# Results: Poisson's ratio, volume per atom, Debye temperature and Young's modulus for crystals of space group P-3m1

This table holds the Poisson's ratio, volume per atom, Debye temperature and Young's modulus of 6 crystals of space group P-3m1, calculated with MACE-MPA-0+D3(BJ) in MACE.

```
crystal,Poisson's ratio,volume per atom (Å³),elastic Debye temperature (K),Young's modulus (GPa)
BaHfSb2O8,0.3762,17.94,233.18,48.2
BaHfAs2O8,0.2670,16.49,348.83,90.7
BaHfP2O8,0.2619,15.25,387.89,97.8
Ba3Zr2TiO9,0.2576,14.36,527.70,229.2
SrCaO2,0.2213,15.37,528.35,167.5
BaSr2ZrTi2O9,0.2549,13.07,599.20,249.2
```

As a rule in this table, a larger volume per atom goes together with a lower Young's modulus. An exception is SrCaO2: its volume per atom is larger than that of BaHfP2O8 (15.37 Å³ against 15.25 Å³), yet its Young's modulus is higher (167.5 GPa against 97.8 GPa).